Computed density and mean nearest-neighbour distance across crystals that contain carbon

The table below lists the density and mean nearest-neighbour distance of 10 crystals that contain carbon, all calculated with PBE in GPAW 26.7.0.

| crystal | density (g/cm³) | mean nearest-neighbour distance (Å) |
|---|---|---|
| Zr2Ge3Pb4C3 (P3m1) | 7.6 | 2.527 |
| InC (rock salt) | 7.5 | 2.410 |
| Cu3SeC (Pmmm) | 6.7 | 2.103 |
| Zn3Cd3Se2C2 (Cmm2) | 6.2 | 2.284 |
| MoSiC2 (P3m1) | 5.3 | 1.926 |
| LaB2C2 (P4/mbm) | 5.3 | 1.798 |
| Si3GeC2 (Pm) | 3.7 | 1.984 |
| ScAl3C3 (P6_3/mmc) | 3.3 | 2.074 |
| Al4C3 (R-3m) | 2.9 | 1.977 |
| Si3C (R3) | 2.7 | 1.946 |

On the whole, the density and the mean nearest-neighbour distance go up together: a higher density tends to come with a larger mean nearest-neighbour distance. LaB2C2 and Al4C3 go the other way. Although the density of LaB2C2 (5.3 g/cm³) is higher than that of Al4C3 (2.9 g/cm³), the mean nearest-neighbour distance of LaB2C2 (1.798 Å) is smaller than that of Al4C3 (1.977 Å). The density ranges from 2.7 g/cm³ for Si3C up to 7.6 g/cm³ for Zr2Ge3Pb4C3. If we split the table, the 3 crystals that contain silicon average 3.9 g/cm³ in density, and the remaining ones 5.6 g/cm³.

With PBE, expect volumes a little above the measured ones and densities a little below.